Arsenic interstitials: maximum shift of a host atom and defect formation energy

In the table, 7 arsenic interstitials are given with their maximum shift of a host atom and defect formation energy, which were obtained from MACE-MPA-0 calculations in MACE 0.3.16.

| crystal | crystal structure | defect | max. shift of a host atom (Å) | defect formation energy (eV) |
|---|---|---|---|---|
| In4Sb3As | P-43m | As interstitial, cell of 33 atoms | 1.30 | 1.43 |
| In5Sb2AsP2 | Cm | As interstitial, cell of 31 atoms | 1.17 | 1.64 |
| CaMgZn4As4 | P2/m | As interstitial, cell of 31 atoms | 0.59 | 1.69 |
| AlInAs2 | P-4m2 | As interstitial, cell of 33 atoms | 1.28 | 2.15 |
| CdCoAs | P4/nmm | As interstitial, cell of 25 atoms | 1.19 | 2.43 |
| Al2AsP | P3m1 | As interstitial, cell of 37 atoms | 1.12 | 2.56 |
| Ga2AsP | R3m | As interstitial, cell of 33 atoms | 1.74 | 3.10 |

Of all crystals in the table, the As interstitial in In4Sb3As has the lowest defect formation energy (1.43 eV) and the As interstitial in Ga2AsP the highest (3.10 eV). No clear relation between maximum shift of a host atom and defect formation energy is seen in this table.

A nearly equal maximum shift of a host atom (1.30 Å and 1.28 Å) does not imply a similar defect formation energy, as is seen for the As interstitial in In4Sb3As and the As interstitial in AlInAs2, with 1.43 eV and 2.15 eV. A mean defect formation energy of 1.74 eV is found for the 3 crystals that contain indium, compared with 2.45 eV for the rest.

In the defect energies, the defects are neutral and the atoms are exchanged with the pure elements.